Crystals of space group Pm and their densities of states near the Fermi level

For 10 crystals of space group Pm, the densities of states near the Fermi level were calculated with AM05 using Quantum ESPRESSO 7.5 and are given below. The structures used had been relaxed beforehand with r2SCAN. Unlike the other columns, the mean atomic mass is derived directly from the formula rather than calculated.

\begin{tabular}{lrr}
\hline
crystal & mean atomic mass (u) & DOS within 0.2 eV of the Fermi level (states/eV per atom) \\
\hline
TiPt3Si4 & 93.2 & 0.562 \\
PdPt3Si3Ge & 106.1 & 0.251 \\
NiPd2IrSi4 & 72.0 & 0.245 \\
CoNiPd2Si4 & 55.4 & 0.269 \\
Ta3WSi2Ge2 & 116.0 & 0.444 \\
Zr2NiPtSi4 & 68.6 & 0.550 \\
NiPd2RuSi4 & 60.6 & 0.244 \\
ZrTi2PdSi4 & 50.7 & 0.463 \\
Ti3WSi2Ge2 & 66.1 & 0.545 \\
Ta2WCN2 & 97.6 & 0.150 \\
\hline
\end{tabular}

The highest density of states near the Fermi level in the table is found for TiPt3Si4 (0.562 states/eV per atom), the lowest for Ta2WCN2 (0.150 states/eV per atom). Within this set, the density of states near the Fermi level gives no clear indication of the mean atomic mass. The mean density of states near the Fermi level is 0.523 states/eV per atom among the 3 crystals that contain titanium and 0.308 states/eV per atom among the others.